Basal-plane Drude plasma energy and c-axis product of resistivity and mean free path of crystals that contain tungsten, computed values

Listed here are 11 crystals that contain tungsten together with their basal-plane Drude plasma energy and c-axis product of resistivity and mean free path, which were computed with r2SCAN using VASP 6.6.1.

| crystal | basal-plane Drude plasma energy (eV) | c-axis product of resistivity and mean free path (×10⁻¹⁶ Ω m²) |
|---|---|---|
| WSi2C3 (P3m1) | 3.182 | 51.8 |
| WSiGe (I4mm) | 2.509 | 46.1 |
| Pt2W (I4/mmm) | 2.639 | 43.7 |
| WC (WC type) | 3.266 | 29.9 |
| TiIrRuW (P4mm) | 5.121 | 29.7 |
| HfWSi (I4mm) | 3.602 | 22.5 |
| WGeC2 (P3m1) | 3.850 | 21.6 |
| W2Ge3 (I4/mmm) | 4.891 | 16.1 |
| ZrWGe2 (P-6m2) | 4.519 | 11.3 |
| Zr2WN3 (P-3m1) | 7.269 | 8.6 |
| WMoN2 (P3m1) | 4.527 | 7.1 |

The basal-plane Drude plasma energy ranges from 2.509 eV for WSiGe up to 7.269 eV for Zr2WN3. In general, a higher basal-plane Drude plasma energy goes along with a smaller c-axis product of resistivity and mean free path in this set. This is not without exceptions. TiIrRuW, whose basal-plane Drude plasma energy of 5.121 eV is higher than that of ZrWGe2 (4.519 eV), has a c-axis product of resistivity and mean free path of 29.7 ×10⁻¹⁶ Ω m², which is larger than the 11.3 ×10⁻¹⁶ Ω m² of ZrWGe2.